Computed density of states near the Fermi level, mean nearest-neighbour distance and work function of films with (001) faces

The data cover 9 films with (001) faces. Their density of states near the Fermi level, mean nearest-neighbour distance and work function were computed in SIESTA at the RPBE level.

```
crystal        crystal structure                     film  DOS within 0.2 eV of the Fermi level (states/eV per atom)  mean nearest-neighbour distance (Å)  work function (eV)
VO2(001)                P4_2/mnm                    7.1 Å                                                        0.4                                 1.84                4.78
Ti2N(001)                 rutile                    7.6 Å                                                        0.9                                 2.02                2.49
ZrTiC2(001)                    –   9 Å, Ti at the surface                                                        0.2                                 2.19                4.35
ZrNbC2(001)                    –   9 Å, Nb at the surface                                                        0.2                                 2.20                3.62
ZrN(001)               rock salt                    9.2 Å                                                        0.4                                 2.23                1.76
ZrC(001)                       –   9 Å, Zr at the surface                                                        0.2                                 2.31                3.53
NiSi(001)                   Pmmn                   14.0 Å                                                        0.4                                 2.38                4.52
TiNiSi2(001)                Pmmn                    9.7 Å                                                        0.7                                 2.40                3.25
AlGa3Au4(001)                  –  13 Å, Al at the surface                                                        0.3                                 2.66                4.07
```

These data show no clear dependence of the mean nearest-neighbour distance on the work function. The largest mean nearest-neighbour distance in the table belongs to AlGa3Au4(001), at 2.66 Å. The smallest belongs to VO2(001), at 1.84 Å.